The following 11 sheets that contain sulfur were calculated with PBEsol in PySCF, and the table reports their band gap, electron affinity and ionisation energy. The crystal structures used here had previously been relaxed with PBE.

```
crystal,band gap (eV),electron affinity (eV),ionisation energy (eV)
HfSnS4,0.3,6.630,6.899
Hf3SeS5,1.0,5.242,6.284
GaIn3Te2SeS,1.2,4.478,5.649
In4Te2SeS,1.2,4.476,5.639
Ga2In2Te2SeS,1.1,4.387,5.530
MoS2,1.7,4.329,5.985
WMoS4,1.7,4.205,5.916
Mo3Se2S4,1.6,4.138,5.741
Si4SeS7,3.0,3.195,6.226
SiSeS,2.8,3.193,6.033
Si2Se3S,2.7,3.159,5.854
```

- No clear relation between the ionisation energy and the electron affinity is apparent in this table.
- The ionisation energies range from 5.530 eV for Ga2In2Te2SeS to 6.899 eV for HfSnS4.
- Averaged over the 3 crystals that contain indium, the ionisation energy is 5.606 eV. The remaining crystals average 6.117 eV.